Here are 10 crystals that contain sulfur. For each I give the volume per atom and effective electron mass as I calculated them at the r2SCAN level with GPAW.

| crystal | volume per atom (Å³) | electron mass (mₑ) |
|---|---|---|
| Cd6Te4SeS (P3) | 32.127 | 0.104 |
| Cd4TeSeS2 (Cm) | 28.385 | 0.119 |
| CdS (zinc blende) | 25.304 | 0.151 |
| GaCuS2 (I-42d) | 18.800 | 0.166 |
| Zn3SeS2 (P3m1) | 20.427 | 0.174 |
| NaCuS (P4/nmm) | 16.695 | 0.181 |
| AlInHgTe2S2 (C2) | 29.715 | 0.181 |
| NaAuH2S2 (Pm) | 17.518 | 0.263 |
| SrLi4CS (P-6m2) | 17.820 | 0.277 |
| Cs3AuS (P6_3/mmc) | 51.370 | 0.603 |

I looked for a trend between volume per atom and effective electron mass, but the values look scattered. I get the largest effective electron mass for Cs3AuS (0.603 mₑ) and the smallest effective electron mass for Cd6Te4SeS (0.104 mₑ).